**Computed mean nearest-neighbour distance, density and band gap for a set of crystals of four elements**

This table gives calculated mean nearest-neighbour distance, density and band gap for 10 crystals of four elements. The method is RPBE, and the program is SIESTA 5.4.2.

| crystal | structure | mean nearest-neighbour distance (Å) | density (g/cm³) | band gap (eV) |
|---|---|---|---|---|
| Mg2TiSiO6 | R3 | 1.89 | 3.63 | 3.304 |
| Ba2SrZr3O9 | P-3m1 | 2.30 | 5.63 | 3.088 |
| Mg2Zn2SeS3 | Pm | 2.45 | 3.15 | 2.158 |
| Ba2ZrTiO6 | P4/mmm | 2.22 | 5.87 | 2.131 |
| ZnBe3Te3S | R3m | 2.34 | 4.60 | 2.124 |
| Zr4Co4Sb3As | P-43m | 2.63 | 7.64 | 1.052 |
| Co2PdRuSi8 | P4/mmm | 2.37 | 5.22 | 0.000 |
| Al10Co2Cu2Ir | P4mm | 2.51 | 4.76 | 0.000 |
| LaAlGaAu3 | P2/m | 2.83 | 10.89 | 0.000 |
| GaInSbAs | Pmm2 | 2.67 | 5.04 | 0.000 |

As a rule, though not without exceptions, a larger band gap goes with a smaller mean nearest-neighbour distance in this table. Zr4Co4Sb3As and Co2PdRuSi8 go against the tendency. With 1.052 eV against 0.000 eV, the band gap of Zr4Co4Sb3As is larger, while its mean nearest-neighbour distance, 2.63 Å, is larger than that of Co2PdRuSi8, 2.37 Å. The trend also fails for Mg2Zn2SeS3 relative to ZnBe3Te3S. Although its band gap is larger (2.158 eV versus 2.124 eV), Mg2Zn2SeS3 has a mean nearest-neighbour distance of 2.45 Å, which is larger than the 2.34 Å of ZnBe3Te3S. The 3 crystals that contain oxygen have a mean band gap of 2.841 eV, the others one of 0.762 eV.